Computed surface energy and density of states near the Fermi level of films that contain vanadium

The surface energy and density of states near the Fermi level of 17 films that contain vanadium were calculated with PBEsol in VASP and are listed below.

| crystal | crystal structure | film | surface energy (J/m²) | DOS within 0.2 eV of the Fermi level (states/eV per atom) |
|---|---|---|---|---|
| HfVO4(010) | Cmmm | 13.2 Å | 0.65 | 0.50 |
| V2SeS(100) | Pmmn | 6.4 Å | 1.12 | 1.14 |
| VZn2Au(110) | P4/mmm | 7.7 Å | 1.52 | 0.54 |
| TiVS2(010) | Pmc2_1 | 11.6 Å | 1.83 | 0.66 |
| VNiSi(110) | half-Heusler | 7.7 Å | 2.18 | 0.57 |
| VSiC2(11-20) | R3m | 6.2 Å | 2.32 | 0.34 |
| NbV2Si6(001) | C222 | 12.8 Å | 2.45 | 0.66 |
| Ta2V(001) | Fmmm | 13.3 Å | 2.47 | 1.32 |
| VSi2(11-20) | P6_222 | 7.5 Å | 2.50 | 0.72 |
| VPt2(001) | Immm | 16.8 Å | 2.64 | 1.00 |
| VReSi4(100) | C2/m | 11.5 Å | 2.68 | 0.54 |
| VMoN2(11-20) | P-6m2 | 6.9 Å | 2.75 | 0.56 |
| Ta2VW3(010) | Cmmm | 9.0 Å | 3.03 | 0.78 |
| V2RuMo(110) | Heusler | 6.4 Å | 3.14 | 0.83 |
| HfVB2(110) | Pmn2_1 | 8.2 Å | 3.44 | 0.54 |
| TaVC(11-20) | P3m1 | 6.0 Å | 3.72 | 0.99 |
| Ta2NbV2C5(001) | Immm | 23.0 Å | 3.75 | 0.52 |

Density of states near the Fermi level and surface energy appear unrelated in these data. Density of states near the Fermi level: maximum 1.32 states/eV per atom (Ta2V(001)), minimum 0.34 states/eV per atom (VSiC2(11-20)).